## Elastic constant C13, density and volume per atom across crystals of space group R3m

The numbers below are calculated, not measured: elastic constant C13, density and volume per atom for 11 crystals of space group R3m, obtained with EAM in LAMMPS.

```
crystal,C13 (GPa),density (g/cm³),volume per atom (Å³)
CoNi2Pd2,104.2,10.09,12.8
Fe4CoNi3,72.3,8.44,11.3
Fe2Co2Pt,97.4,11.74,12.0
Co2NiPt,126.5,12.86,12.0
AlCu2Ag2,78.9,8.11,15.1
Cu2AgPt,93.7,12.89,13.9
CoCu2Ag2,89.0,9.40,14.2
Fe3Ni3Pt,85.7,10.92,11.7
AlNiCu3,48.4,7.30,12.6
Fe2Co2Pd,91.5,9.10,12.3
Fe2Co2Ni,76.6,8.48,11.3
```

The elastic constant C13 ranges from 48.4 GPa for AlNiCu3 up to 126.5 GPa for Co2NiPt. Looking down the columns, crystals with a higher density usually also show a higher elastic constant C13. Cu2AgPt and CoNi2Pd2 go against the trend. The density is higher for Cu2AgPt (12.89 g/cm³ versus 10.09 g/cm³), but the elastic constant C13 of Cu2AgPt (93.7 GPa) is lower than that of CoNi2Pd2 (104.2 GPa).